Table of band gap and effective electron mass for crystals of space group Cm

The table below lists the band gap and effective electron mass of 6 crystals of space group Cm, all calculated with MS2 in VASP 6.6.1. The crystal structures had been relaxed with PBEsol before these calculations.

```
crystal,band gap (eV),electron mass (mₑ)
La2ScAlO6,3.35,0.64
Sc2AlIn2N5,2.21,0.57
Sc2In2BN5,0.94,0.25
CdPbSe2,0.70,0.21
Sc2GaIn2N5,1.84,0.19
Al7GaSb4As4,0.81,0.17
```

At the top end of the band gap values sits La2ScAlO6 with 3.35 eV. At the bottom end is CdPbSe2 with 0.70 eV. Broadly, where the effective electron mass is larger, the band gap is larger too. One departure concerns Sc2In2BN5 and Sc2GaIn2N5. With 0.25 mₑ, Sc2In2BN5 has a larger effective electron mass than Sc2GaIn2N5 with 0.19 mₑ, but its band gap is smaller: 0.94 eV compared with 1.84 eV.